### Elastic constant C44, elastic constant C11 and shear modulus: calculated values for crystals of four elements

Below are the elastic constant C44, elastic constant C11 and shear modulus of 8 crystals of four elements. Each value was computed with PET-OMat-S in UPET 0.3.1.

```
crystal	C44 (GPa)	C11 (GPa)	shear modulus (GPa)
Hf4Ti3C3N4 (I4mm)	149.7	453.00	166.8
TiNbAl2Co4 (P4/mmm)	110.0	325.08	108.3
Co2NiCu4Ir (P4/mmm)	135.2	183.27	43.9
Ti3Co3Si2Ge (P-62m)	110.5	273.15	86.7
In8SbAs2P5 (R3m)	21.3	89.86	25.3
Rb2GaTlCl6 (P4/mmm)	5.3	38.11	8.3
Ba2TaInO6 (P4/mmm)	72.2	270.65	78.2
Hf4Sn2CN (P-3m1)	94.8	224.18	77.2
```

The ranking by elastic constant C11 reproduces the ranking by shear modulus in full. Of the crystals in the table, 3 contain titanium. Their mean shear modulus is 120.6 GPa, against 46.6 GPa for the remaining crystals.